In this experiment 10 crystals that contain platinum were calculated with PBEsol in SIESTA 5.4.2, and their mean nearest-neighbour distance, formation energy and density are set out below. The mean atomic mass is not a calculated result. It follows directly from the chemical formula.

| crystal | structure | mean nearest-neighbour distance (Å) | mean atomic mass (u) | formation energy (eV/atom) | density (g/cm³) |
|---|---|---|---|---|---|
| CoNiPt2Si4 | Pm | 2.31 | 78 | −0.683 | 9.747 |
| CoNiPt2Ge4 | Pm | 2.39 | 100 | −0.380 | 11.302 |
| NiPdPt6Si8 | Pm | 2.40 | 98 | −0.662 | 11.133 |
| Pt2Ru2Si3Ge | Pm | 2.43 | 94 | −0.598 | 10.784 |
| PdPtSi2 | P2_1/m | 2.44 | 89 | −0.663 | 10.026 |
| TiPt3Si3Ge | Pm | 2.46 | 99 | −0.606 | 10.567 |
| TiZnPt2 | Heusler | 2.67 | 126 | −0.821 | 14.221 |
| Pd3Pt2 | Immm | 2.74 | 142 | −0.026 | 16.156 |
| AuPd2Pt12 | C2/m | 2.76 | 183 | 0.000 | 20.234 |
| AuPt3 | Cmmm | 2.78 | 196 | 0.058 | 20.923 |

Sorting the table by mean atomic mass shows the mean nearest-neighbour distance increasing for the most part. CoNiPt2Ge4 and PdPtSi2 do not fit the pattern. With 100 u, CoNiPt2Ge4 has a higher mean atomic mass than PdPtSi2 with 89 u, yet the mean nearest-neighbour distance of CoNiPt2Ge4 (2.39 Å) is smaller than that of PdPtSi2 (2.44 Å). AuPt3 shows the largest mean nearest-neighbour distance in the table (2.78 Å), CoNiPt2Si4 the smallest (2.31 Å).